# Calculated mean nearest-neighbour distance and formation energy of crystals that contain selenium

The table lists mean nearest-neighbour distance and formation energy for 12 crystals that contain selenium, calculated with PBE in VASP 6.6.1. The mean atomic mass is not a calculated result. It follows from the formula.

| crystal | structure | mean nearest-neighbour distance (Å) | formation energy (eV/atom) | mean atomic mass (u) |
|---|---|---|---|---|
| Hg8Te3Se4S | P3m1 | 2.7344 | −0.154 | 146.0 |
| TlBiSeO | C2/m | 2.6715 | −0.628 | 127.1 |
| HfSnSe4 | Imma | 2.7063 | −0.786 | 102.2 |
| MgPtSe2 | C2/m | 2.5716 | −0.664 | 94.3 |
| CuWSe4 | P-1 | 2.4223 | −0.092 | 93.9 |
| Cu2GePbSe4 | I-4 | 2.5221 | −0.226 | 90.4 |
| Mn2Zn2Te3Se | P3m1 | 2.8188 | −0.165 | 87.8 |
| NbPtSe2S2 | Imm2 | 2.4479 | −0.560 | 85.0 |
| Zn2Be2TeSe3 | Pmm2 | 2.3497 | −0.620 | 64.2 |
| Zn2SeS | R3m | 2.3894 | −0.743 | 60.4 |
| Al6Se7 | P2_1/m | 2.5476 | −0.630 | 55.0 |
| KTiSeO | Pmm2 | 2.2746 | −1.579 | 45.5 |

Of all crystals here, Mn2Zn2Te3Se has the largest mean nearest-neighbour distance and KTiSeO the smallest. A larger mean nearest-neighbour distance is mostly found in crystals whose mean atomic mass is higher. Compare TlBiSeO and Mn2Zn2Te3Se: the mean atomic mass is higher for TlBiSeO (127.1 u, against 87.8 u), but the mean nearest-neighbour distance is smaller (2.6715 Å, against 2.8188 Å).